Here we look at 17 crystals that contain germanium. Their densities of states near the Fermi level, as listed below, are results of calculations with PBEsol, performed in FLEUR MaX-R8.1. These calculations start from crystal structures that had been relaxed with PBE. The mean atomic mass given in the table is not a result of the calculations. It follows directly from the chemical formula.

```
crystal            mean atomic mass (u)  DOS within 0.2 eV of the Fermi level (states/eV per atom)
Ni2SiGe (P2_1/m)                     55                                                       0.32
CoNi2Ge6 (I4/mmm)                    68                                                       0.41
PtGe2 (Pnnm)                        113                                                       0.37
ScTaGe2Pb2 (C2)                     131                                                       0.46
Al2CuGeC (P3m1)                      40                                                       0.25
Pt2SiGe (P2_1)                      123                                                       0.23
TiSiGe (F222)                        50                                                       0.37
Co2Ni2Si3Ge (Pm)                     49                                                       0.38
Pt5RuSiGe2 (Pm)                     139                                                       0.54
Pt4SiGe3 (Pm)                       128                                                       0.26
VWSi2Ge2 (Cmmm)                      73                                                       0.36
Pd2SiGe (Pmc2_1)                     78                                                       0.30
TiIr3Si3Ge (Pm)                      98                                                       0.49
NiPdGe2 (P2_1/m)                     78                                                       0.34
Pt2SiGe (Pmc2_1)                    123                                                       0.25
Cr3Co3Ge2 (P-6m2)                    60                                                       1.18
LuPdGe (P6_3mc)                     118                                                       0.69
```

Among these crystals, the density of states near the Fermi level is highest for Cr3Co3Ge2 and lowest for Pt2SiGe (P2_1), with values of 1.18 states/eV per atom and 0.23 states/eV per atom respectively. We find no clear connection between density of states near the Fermi level and mean atomic mass among these crystals. If we separate the 3 crystals that contain cobalt from the rest, we find an average density of states near the Fermi level of 0.66 states/eV per atom for this group and 0.37 states/eV per atom for the remaining crystals.